Calculated mean nearest-neighbour distance and band gap: films that contain aluminium

This table covers 14 films that contain aluminium. For each crystal it gives mean nearest-neighbour distance and band gap, as calculated with PBEsol in Quantum ESPRESSO.

```
crystal	crystal structure	film	mean nearest-neighbour distance (Å)	band gap (eV)
Al2O3(100)	C2/m	11.5 Å	1.792	4.390
YAlO3(11-20)	R-3c	5.3 Å	1.913	4.056
AlP(11-20)	wurtzite	9.7 Å	2.335	1.796
VAlC2(11-20)	P6_3mc	8.2 Å	1.878	0.427
AlIn2(0001)	–	7 Å, In at the surface	2.824	0.000
AlRu2W(110)	Heusler	6.4 Å	2.564	0.000
Al2Ru(110)	I4/mmm	8.8 Å	2.543	0.000
Nb2Al3Ga3(100)	–	8 Å, Ga at the surface	2.675	0.000
AlNiCu(100)	I4mm	5.8 Å	2.410	0.000
Ti4AlCdC2(11-20)	P-6m2	6.1 Å	2.197	0.000
Al3CuRu(110)	I4mm	8.8 Å	2.526	0.000
MnAlNi2(110)	Heusler	4.0 Å	2.416	0.000
LaAl3(0001)	P6_3/mmc	9.2 Å	2.850	0.000
Al3Cu(010)	C2/m	5.6 Å	2.578	0.000
```

Where the band gap is larger, the mean nearest-neighbour distance is usually smaller. One exception is YAlO3(11-20). Its band gap of 4.056 eV exceeds the 0.427 eV of VAlC2(11-20). Its mean nearest-neighbour distance, 1.913 Å, is nevertheless larger than the 1.878 Å of VAlC2(11-20).